## Calculated ionisation energy, minimum direct gap and electron affinity of films that contain lead

The ionisation energy, minimum direct gap and electron affinity in this table rest on calculations with HSE06@PBE in GPAW and cover 8 films that contain lead. A separate method, rev-vdW-DF2, supplies the relaxed crystal structures used here.

```
crystal                            film  ionisation energy (eV)  minimum direct gap (eV)  electron affinity (eV)
MgSn2PbS4(110)  12 Å, Mg at the surface                   4.461                    1.540                   3.016
PbSe(110)       13 Å, Pb at the surface                   5.053                    1.393                   3.684
SnPb2Se3(110)   13 Å, Sn at the surface                   5.296                    1.336                   4.013
CdPb2Se3(110)   13 Å, Cd at the surface                   5.427                    1.019                   4.732
GePb2Se3(110)   13 Å, Ge at the surface                   5.595                    1.033                   4.562
Pb2Cl3F(001)      9 Å, F at the surface                   7.121                    4.978                   2.274
Pb2BrCl3(001)    9 Å, Br at the surface                   7.237                    4.432                   3.171
PbCl2(001)       9 Å, Cl at the surface                   7.458                    4.788                   3.079
```

- A larger electron affinity generally goes along with a smaller minimum direct gap in this table, although the trend is not strict.
- Compared with MgSn2PbS4(110), Pb2BrCl3(001) has a larger electron affinity (3.171 eV against 3.016 eV) and still a minimum direct gap that is larger (4.432 eV against 1.540 eV).
- A mean minimum direct gap of 4.733 eV holds for the 3 crystals that contain chlorine, against 1.264 eV for the rest.